For 6 crystals of space group I-42m we list here the effective electron mass, lattice parameter c and mean nearest-neighbour distance, which were obtained from calculations with rVV10+U, carried out in the unnamed code.

| crystal | electron mass (mₑ) | c (Å) | mean nearest-neighbour distance (Å) |
|---|---|---|---|
| YAl2BiO6 | 0.310 | 7.631 | 2.01 |
| Hf3SnO8 | 0.621 | 10.640 | 2.06 |
| ZrHf3O8 | 0.919 | 10.558 | 2.08 |
| YScAl2O6 | 1.116 | 7.369 | 1.96 |
| YTiAl2O6 | 1.480 | 7.397 | 1.96 |
| Hf3TiO8 | 3.654 | 10.544 | 2.00 |

The lattice parameter c and the mean nearest-neighbour distance tend to go together: where the lattice parameter c is larger, the mean nearest-neighbour distance is mostly larger as well. The tendency does not hold everywhere. Compared with ZrHf3O8, Hf3SnO8 has the larger lattice parameter c (10.640 Å against 10.558 Å) but a mean nearest-neighbour distance that is smaller, 2.06 Å against 2.08 Å. Among the 3 crystals that contain yttrium, the lattice parameter c is 7.466 Å on average, while the remaining crystals give a mean of 10.581 Å.